The gap between filled and empty levels and maximum atomic spin moment of 9 point defects in crystals that contain oxygen were calculated with r2SCAN in VASP 6.6.1 and are gathered in the table that follows. Atomic positions and cells were taken from a prior relaxation with LDA.

<table>
<tr><th>crystal</th><th>crystal structure</th><th>defect</th><th>gap between filled and empty levels (eV)</th><th>max. spin moment of an atom (μB)</th></tr>
<tr><td>Li2NbBiO6</td><td>R3</td><td>Zr-doped, cell of 40 atoms</td><td>0.000</td><td>0.13</td></tr>
<tr><td>CaMoO4</td><td>I4_1/a</td><td>25% Ta</td><td>0.000</td><td>0.13</td></tr>
<tr><td>SiGeN2O</td><td>Cc</td><td>16.7% Al</td><td>0.000</td><td>0.16</td></tr>
<tr><td>TiO2</td><td>I4/mmm</td><td>25% In</td><td>0.000</td><td>0.19</td></tr>
<tr><td>Na3ClO</td><td>Pm-3m</td><td>Na vacancy, cell of 34 atoms</td><td>0.049</td><td>0.31</td></tr>
<tr><td>CrClO</td><td>–</td><td>25% Se, sheet</td><td>0.355</td><td>2.86</td></tr>
<tr><td>MgZnO2</td><td>P-4m2</td><td>Cu-doped, cell of 32 atoms</td><td>0.752</td><td>0.66</td></tr>
<tr><td>SiO2</td><td>P3_221</td><td>Si vacancy, cell of 26 atoms</td><td>0.930</td><td>0.83</td></tr>
<tr><td>KLiMnO2</td><td>C2/m</td><td>O vacancy (5-fold site), cell of 29 atoms</td><td>0.977</td><td>4.38</td></tr>
</table>

On the whole, the gap between filled and empty levels follows the maximum atomic spin moment. Where the maximum atomic spin moment is larger, the gap between filled and empty levels is usually larger too. Among the crystals that break the pattern are CrClO with 25% Se and Cu-doped MgZnO2, where a larger maximum atomic spin moment for CrClO with 25% Se (2.86 μB against 0.66 μB) goes with a smaller gap between filled and empty levels (0.355 eV against 0.752 eV).